**Computed densities of states near the Fermi level for crystals that contain tin**

Calculations with LAK in VASP 6.6.1 gave the densities of states near the Fermi level listed here for 17 crystals that contain tin. Structural relaxation had been done separately, with PBE. Unlike the other columns, the mean atomic mass was fixed by the formula alone.

```
crystal             mean atomic mass (u)  DOS within 0.2 eV of the Fermi level (states/eV per atom)
CuSnPF (P4/mmm)                    58.06                                                       0.13
CaCdSn2 (P4/mmm)                   97.48                                                       0.43
GeSn2C (P-4m2)                     80.52                                                       0.09
CuSn4 (I4/mmm)                    107.68                                                       0.41
CaHgSn2 (P4/mmm)                  119.52                                                       0.49
Ni3Au3Sn2 (Pm)                    125.55                                                       0.50
CuAg2Sn (Pmm2)                     99.50                                                       0.26
SiGe2Sn (P3m1)                     73.01                                                       0.02
SiSn2C (P3m1)                      69.38                                                       0.10
Sn4As (I4/mmm)                    109.95                                                       0.50
SnGeSiC (Cm)                       57.86                                                       0.03
CaZnSn2 (P4/mmm)                   85.72                                                       0.44
ZnSnO2 (P-4m2)                     54.02                                                       0.03
NiCu2Sn (Cmcm)                     76.12                                                       0.43
Cu3Ag3Sn2 (R3m)                    93.96                                                       0.22
Na2AgSn (P6_3/mmc)                 68.14                                                       0.53
SnGeSiC (P3m1)                     57.86                                                       0.02
```

A higher mean atomic mass tended to go with a higher density of states near the Fermi level. A counterexample was CuAg2Sn compared with Na2AgSn. Its mean atomic mass of 99.50 u exceeded the 68.14 u of Na2AgSn, but its density of states near the Fermi level of 0.26 states/eV per atom was lower than the 0.53 states/eV per atom of Na2AgSn. A close match in mean atomic mass between SiSn2C and Na2AgSn, 69.38 u and 68.14 u, did not carry over to the density of states near the Fermi level, which was 0.10 states/eV per atom and 0.53 states/eV per atom.

These calculations did not show whether all of these crystals can be made, and some exist only on paper.